We calculated the formation energy, linear thermal expansion coefficient at 300 K and transverse speed of sound of 14 crystals that contain tin with PBEsol in VASP. The table collects the results.

| crystal | formation energy (eV/atom) | linear thermal expansion at 300 K (×10⁻⁶/K) | transverse speed of sound (km/s) |
|---|---|---|---|
| SiSn3C4 (P-43m) | 0.56 | 4 | 4.03 |
| SnC (wurtzite) | 0.75 | 4 | 3.63 |
| Cr3Sn (Pm-3n) | 0.22 | 8 | 3.36 |
| V2Sn (I4/mmm) | -0.13 | 9 | 3.21 |
| Mg4GeSn (P4/mmm) | -0.23 | 16 | 3.13 |
| SiGe2Sn (P-4m2) | 0.06 | 5 | 2.85 |
| SnP3 (R-3m) | -0.06 | 10 | 2.55 |
| SiSn2 (I4_1/amd) | 0.15 | 17 | 2.37 |
| GeSn (zinc blende) | 0.03 | 6 | 2.34 |
| Pd6SnPb (Fm-3m) | -0.42 | 13 | 2.21 |
| CuSn (NiAs type) | -0.07 | 16 | 2.19 |
| SiSn7 (P-43m) | 0.05 | 5 | 2.11 |
| Sn3PbTe4 (Pm-3m) | -0.31 | 19 | 2.06 |
| HfSnTe4 (I-4) | -0.19 | 11 | 1.02 |

Where the formation energy is higher, the linear thermal expansion coefficient at 300 K is mostly smaller. Compared with V2Sn, SiSn2 has the higher formation energy (0.15 eV/atom against -0.13 eV/atom), yet its linear thermal expansion coefficient at 300 K is larger, at 17 ×10⁻⁶/K against 9 ×10⁻⁶/K.